Overview of the calculated density of states near the Fermi level, distance to the site's neighbours and change in volume per atom of point defects in crystals that contain aluminium

Listed below are the density of states near the Fermi level, distance to the site's neighbours and change in volume per atom of 10 point defects in crystals that contain aluminium, as calculated with r2SCAN using the unnamed plane-wave code.

| crystal | crystal structure | defect | DOS within 0.4 eV of the Fermi level (states/eV per atom) | mean distance to neighbours (Å) | change in volume (%) |
|---|---|---|---|---|---|
| LiAlSi | P4/nmm | 6.25% Cd | 0.13 | 2.88 | 0.69 |
| TiAl4W | Amm2 | 16.7% Hf | 0.51 | 2.85 | 0.97 |
| TaAl3 | I4/mmm | Nb-doped, cell of 36 atoms | 0.16 | 2.82 | 0.08 |
| Ti2Al2RhIrRu2 | I4mm | Ni-doped, cell of 32 atoms | 0.30 | 2.79 | -0.53 |
| AlPt3 | Cu3Au type | Au-doped, cell of 32 atoms | 0.57 | 2.78 | 0.50 |
| AlCu | C2/m | Sn-doped, cell of 30 atoms | 0.20 | 2.78 | 2.21 |
| Al6Cu3IrRu4 | Amm2 | 16.7% Ga | 0.45 | 2.76 | 0.28 |
| AlCuPt2 | P4/mmm | Si-doped, cell of 32 atoms | 0.21 | 2.68 | -0.21 |
| ScAl | CsCl type | Ni-doped, cell of 32 atoms | 0.46 | 2.63 | -1.93 |
| AlMoB | Cmcm | Cl-doped, cell of 30 atoms | 0.25 | 2.17 | 5.20 |

The change in volume per atom does not follow the density of states near the Fermi level in any clear way for these crystals.